Each row of the table below is one of 6 crystals that contain hafnium. The columns give the density, longitudinal speed of sound and shear modulus, which we calculated with PBE in VASP.

```
crystal  structure  density (g/cm³)  longitudinal speed of sound (km/s)  shear modulus (GPa)
HfCrN2      P4/mmm             10.1                                 6.7                158.9
MgHf2O5       Cmcm              7.1                                 5.8                 65.4
HfTi2N3      P-3m1              8.5                                 7.6                171.0
ZrHf3O8       Immm              8.2                                 6.5                101.0
HfGeO4        Pmmm              7.7                                 6.6                102.0
HfO2      fluorite             10.7                                 6.1                113.0
```

Looking down the density column, we found the largest value for HfO2 (10.7 g/cm³) and the smallest for MgHf2O5 (7.1 g/cm³). When we sorted the crystals by density, the shear modulus mostly rose along with it: where the density was higher, the shear modulus was usually higher too. The trend breaks for HfO2 and HfTi2N3. Although the density of HfO2 is higher (10.7 g/cm³, compared with 8.5 g/cm³ for HfTi2N3), the shear modulus of HfO2 is lower (113.0 GPa, compared with 171.0 GPa).